For 18 crystals of space group P3m1, the table gives the elastic constant C44 and elastic constant C13 that the unnamed code yields at the r2SCAN level.

```
crystal,C44 (GPa),C13 (GPa)
Cd4TeSe3,12.3,34
HfRuN,51.1,150
GaIn3N4,54.2,95
Nb3Al2WC2,153.7,139
AlRh,42.3,87
AlIn3Sb3N,19.6,34
Mg3TeS2,14.4,31
Si5Sn,50.8,37
ZrCdN2,25.5,93
HfWN,127.8,191
Al2RhIr,34.8,92
Al2GaN3,111.4,101
Ga6SbAs5,39.4,30
HfTa2SiC4,57.1,142
Zn2CdHgS4,19.1,46
Hf2NbCN2,205.3,173
Y3Sc2InAs6,45.0,53
CuAgRhIr,45.7,120
```

At 205.3 GPa, the elastic constant C44 of Hf2NbCN2 exceeds that of every other crystal here, and at 12.3 GPa, the elastic constant C44 of Cd4TeSe3 falls below all the rest. Where the elastic constant C13 is higher, the elastic constant C44 is usually higher too. An exception is ZrCdN2, whose elastic constant C13 of 93 GPa is higher than that of Si5Sn (37 GPa), while its elastic constant C44, 25.5 GPa, is lower than that of Si5Sn, 50.8 GPa. Another exception involves Zn2CdHgS4 and Ga6SbAs5. Although the elastic constant C13 of Zn2CdHgS4 is higher (46 GPa against 30 GPa), the elastic constant C44 of Zn2CdHgS4 is lower than that of Ga6SbAs5 (19.1 GPa against 39.4 GPa). For the 3 crystals that contain carbon, the mean elastic constant C44 is 138.7 GPa, while the remaining crystals average 46.2 GPa.